**Crystals of four elements and their computed density of states near the Fermi level and Fermi velocity**

Using GPAW with WC, the density of states near the Fermi level and Fermi velocity were calculated for 12 crystals of four elements, and the table below presents them side by side. The structures used here were not relaxed with the same method but had been relaxed beforehand with r2SCAN. The mean atomic mass requires no calculation of the crystal at all, since it follows from the formula.

```
crystal            DOS within 0.2 eV of the Fermi level (states/eV per atom)  mean atomic mass (u)  mean Fermi velocity (×10⁵ m/s)
CuPdSnBi (P3m1)                                                        0.392                 124.4                            9.37
TiTaSiC (R3m)                                                          0.594                  67.2                            4.37
InCuAgIr (Pmmm)                                                        0.274                 119.6                            6.72
HfTaSiC (R3m)                                                          0.662                  99.9                            3.92
CuAgSnBi (P3m1)                                                        0.391                 124.8                            8.44
PtGeTeSe (P4/mmm)                                                      0.380                 118.6                            9.83
LiCdPtSn (F-43m)                                                       0.243                 108.3                           10.53
CoNiSiGe (Pmm2)                                                        0.541                  54.6                            3.05
AlGaSbN (Pmm2)                                                         0.309                  58.1                            7.62
CuAuSnBi (P3m1)                                                        0.446                 147.1                            8.07
HgSnTeS (P4/mmm)                                                       0.253                 119.7                            7.51
CuGeTeSe (P4/mmm)                                                      0.478                  85.7                            6.08
```

Of all the crystals in the table, LiCdPtSn has the highest Fermi velocity, at 10.53 ×10⁵ m/s, whereas CoNiSiGe has the lowest Fermi velocity, at 3.05 ×10⁵ m/s. Crystals with a higher density of states near the Fermi level tend to have a lower Fermi velocity, although this is a tendency rather than a strict rule. Compare CuPdSnBi with InCuAgIr: CuPdSnBi has the higher density of states near the Fermi level, 0.392 states/eV per atom against 0.274 states/eV per atom, while its Fermi velocity of 9.37 ×10⁵ m/s is higher than the 6.72 ×10⁵ m/s of InCuAgIr.